### A table of band gaps for crystals of space group R-3m that contain sulfur

For 9 crystals of space group R-3m that contain sulfur, we calculated the band gaps using PBE as implemented in the unnamed code, and the results are collected here. Unlike the other columns, the mean atomic mass follows from the composition.

```
crystal,band gap (eV),mean atomic mass (u)
MnS,2.2,43.50
BaCaS2,2.1,60.38
TlBiS2,0.5,119.37
Cd3S2,0.2,80.27
Ti2Te2S,0.1,76.60
SbS2,0.0,61.96
NaReS2,0.0,68.33
Be4S,0.0,13.62
Zn2S3,0.0,45.39
```

We find no clear connection between the band gap and the mean atomic mass in this set.